This table gives the minimum direct gap and ionisation energy of 10 films with (010) faces, as obtained from PBE calculations carried out in PySCF. We did not relax the structures again. They had already been relaxed with PBEsol.

```json
[
  {"crystal": "InAlN2(010)", "crystal structure": "Pmc2_1", "film": "11.5 Å", "minimum direct gap (eV)": 1.24, "ionisation energy (eV)": 5.2},
  {"crystal": "Ag2Se(010)", "crystal structure": "Cmcm", "film": "3.9 Å", "minimum direct gap (eV)": 2.11, "ionisation energy (eV)": 5.2},
  {"crystal": "CdHg2Te2Se(010)", "crystal structure": "–", "film": "14 Å, Se at the surface", "minimum direct gap (eV)": 0.53, "ionisation energy (eV)": 5.1},
  {"crystal": "BaPCl(010)", "crystal structure": "Cc", "film": "4.7 Å", "minimum direct gap (eV)": 1.29, "ionisation energy (eV)": 3.7},
  {"crystal": "CdAs(010)", "crystal structure": "Pbca", "film": "11.7 Å", "minimum direct gap (eV)": 0.58, "ionisation energy (eV)": 4.6},
  {"crystal": "In3SbP2(010)", "crystal structure": "Imm2", "film": "12.9 Å", "minimum direct gap (eV)": 0.52, "ionisation energy (eV)": 4.6},
  {"crystal": "LaSi(010)", "crystal structure": "Pnma", "film": "4.0 Å", "minimum direct gap (eV)": 0.32, "ionisation energy (eV)": 2.5},
  {"crystal": "CsPbBr3(010)", "crystal structure": "Pnma", "film": "9.1 Å", "minimum direct gap (eV)": 3.26, "ionisation energy (eV)": 6.0},
  {"crystal": "AlIn2Sb2P(010)", "crystal structure": "Imm2", "film": "8.8 Å", "minimum direct gap (eV)": 0.39, "ionisation energy (eV)": 4.5},
  {"crystal": "Ge2SnTe3(010)", "crystal structure": "Cm", "film": "6.4 Å", "minimum direct gap (eV)": 0.52, "ionisation energy (eV)": 4.7}
]
```

In most cases, a higher ionisation energy goes together with a larger minimum direct gap. Ge2SnTe3(010) is an exception to this trend: its ionisation energy is higher than that of BaPCl(010) (4.7 eV against 3.7 eV), yet its minimum direct gap is smaller (0.52 eV against 1.29 eV).